# Calculated change in volume per atom, distance to the site's neighbours and density of states near the Fermi level of point defects in crystals that contain titanium

The following data cover 7 point defects in crystals that contain titanium. For each crystal they give the change in volume per atom, distance to the site's neighbours and density of states near the Fermi level, calculated with PBEsol in the unnamed code.

| crystal | crystal structure | defect | change in volume (%) | mean distance to neighbours (Å) | DOS within 0.4 eV of the Fermi level (states/eV per atom) |
|---|---|---|---|---|---|
| Ti2MnFeO6 | R3 | Zr-doped, cell of 40 atoms | 1.870 | 2.092 | 0.42 |
| TiO | P-62m | 5.56% Pb | 4.875 | 2.370 | 0.22 |
| Hf2Ti3N5 | I4/mmm | S-doped, cell of 50 atoms | 2.036 | 2.383 | 0.39 |
| ZrTi3Si8 | Amm2 | 12.5% Ge | 1.558 | 2.542 | 0.29 |
| TiW7 | Cmmm | 14.3% Ta | 1.283 | 2.767 | 0.66 |
| Ti4Si3Ge | Fmmm | 8.33% As | 1.162 | 2.805 | 0.63 |
| TiSe | Pnma | 25% Sn | 12.498 | 2.978 | 0.67 |

The distance to the site's neighbours ranges from 2.092 Å for Zr-doped Ti2MnFeO6 to 2.978 Å for TiSe with 25% Sn. In most cases, a higher density of states near the Fermi level goes with a larger distance to the site's neighbours. Zr-doped Ti2MnFeO6 runs against this tendency when compared with ZrTi3Si8 with 12.5% Ge. Its density of states near the Fermi level is higher, with 0.42 states/eV per atom as opposed to 0.29 states/eV per atom. Its distance to the site's neighbours, however, is smaller, with 2.092 Å as opposed to 2.542 Å.